For 9 crystals that contain tungsten, we calculated the volume per atom, minimum optical phonon frequency, density and maximum zone-centre phonon frequency without LO shift with PET-OMAD-S+D3(BJ) in UPET, and the results are listed in the table.

| crystal | volume per atom (Å³) | min. optical phonon at Γ (cm⁻¹) | density (g/cm³) | max. phonon at Γ, no LO shift (cm⁻¹) |
|---|---|---|---|---|
| W2Te3Se (P3m1) | 21.916 | 30.8 | 10.474 | 279 |
| W4Te3Se5 (Cm) | 20.398 | 29.4 | 10.264 | 300 |
| WMoTeSe3 (Pmn2_1) | 19.838 | 30.8 | 8.988 | 330 |
| WMoSe4 (P-6m2) | 18.751 | 31.7 | 8.792 | 358 |
| WS2 (R3m) | 16.453 | 290.2 | 8.342 | 431 |
| W2Mo2TeS7 (P3m1) | 17.152 | 22.7 | 7.354 | 459 |
| KLaMgWO6 (F-43m) | 12.152 | -170.0 | 6.588 | 873 |
| TiWO5 (Pmm2) | 11.658 | -334.2 | 6.343 | 951 |
| WSiO5 (I4mm) | 14.640 | -194.5 | 4.730 | 1094 |

A higher maximum zone-centre phonon frequency without LO shift usually goes with a lower minimum optical phonon frequency in this table. This is a tendency, and it has exceptions. The tendency does not hold everywhere. Take WS2 and W4Te3Se5: WS2 has the higher maximum zone-centre phonon frequency without LO shift, 431 cm⁻¹ against 300 cm⁻¹, but its minimum optical phonon frequency of 290.2 cm⁻¹ is higher than the 29.4 cm⁻¹ of W4Te3Se5. If a negative number appears among the phonon frequencies below, it represents an imaginary frequency, and that signals that the structure is not stable in this form.